Survey of lattice parameter a and density across crystals of space group R3m that contain antimony

For each of 14 crystals of space group R3m that contain antimony, the lattice parameter a and density given in the table were obtained from LDA calculations carried out with Quantum ESPRESSO 7.5.

| crystal | a (Å) | density (g/cm³) |
|---|---|---|
| B2SbAs | 3.52 | 5.9 |
| AlBSb2 | 3.96 | 5.1 |
| Ga4SbAs2P | 4.01 | 5.3 |
| Al4SbAs2P | 4.03 | 3.7 |
| SbAs | 4.03 | 6.6 |
| Ga2SbAs | 4.12 | 5.6 |
| AlGaSbAs | 4.13 | 4.9 |
| Al2SbAs | 4.15 | 4.1 |
| ScNbCo2Sb2 | 4.17 | 8.1 |
| AlGa3Sb4 | 4.29 | 5.4 |
| GaAlSb2 | 4.30 | 5.0 |
| In4SbAs2P | 4.30 | 5.6 |
| Al3InSb4 | 4.38 | 4.8 |
| In2SbAs | 4.41 | 5.8 |

No consistent tendency in the lattice parameter a can be read from the density for this set of crystals. A comparison of B2SbAs and In2SbAs shows that a nearly equal density (5.9 g/cm³, 5.8 g/cm³) can go with a clearly different lattice parameter a (3.52 Å, 4.41 Å). Moving down the group for the element that varies gives B2SbAs 3.52 Å, Al2SbAs 4.15 Å, Ga2SbAs 4.12 Å, In2SbAs 4.41 Å, a sequence in which the lattice parameter a follows no single direction. Of all entries, In2SbAs has the largest lattice parameter a and B2SbAs the smallest lattice parameter a, at 4.41 Å and 3.52 Å respectively.